**Crystals that contain copper: linear thermal expansion coefficient at 300 K, minimum optical phonon frequency and shear modulus**

Listed: linear thermal expansion coefficient at 300 K, minimum optical phonon frequency and shear modulus of 11 crystals that contain copper. All values were calculated with PBEsol in VASP.

| crystal | linear thermal expansion at 300 K (×10⁻⁶/K) | min. optical phonon at Γ (cm⁻¹) | shear modulus (GPa) |
|---|---|---|---|
| Cu2HgI4 (P-42m) | 13.8 | 35.5 | 10.2 |
| TlCuSe2 (I-42d) | 7.3 | 44.8 | 18.9 |
| InCuSe2 (I-42d) | 6.7 | 55.0 | 22.5 |
| TaCu3Te4 (P-43m) | 12.5 | 64.5 | 23.8 |
| CuAsS (Pnma) | 8.1 | 41.6 | 31.3 |
| ZnCu2GeS4 (I-42m) | 7.8 | 80.5 | 35.9 |
| Al3Cu (R-3m) | 18.8 | 118.5 | 38.9 |
| Cu2Sb (P4/nmm) | 17.5 | 81.4 | 43.1 |
| LiAlCu2 (Heusler) | 17.7 | 135.7 | 46.9 |
| Ca2CuO3 (Immm) | 12.9 | 163.1 | 68.4 |
| Cu2Pt (cubic Laves) | 14.0 | 56.6 | 69.1 |

The minimum optical phonon frequency ranges from 35.5 cm⁻¹ for Cu2HgI4 to 163.1 cm⁻¹ for Ca2CuO3. Where the minimum optical phonon frequency is higher, the shear modulus is mostly higher too. Al3Cu and Cu2Pt run against this. Al3Cu has the higher minimum optical phonon frequency (118.5 cm⁻¹ against 56.6 cm⁻¹), but its shear modulus, 38.9 GPa, is lower than the 69.1 GPa of Cu2Pt.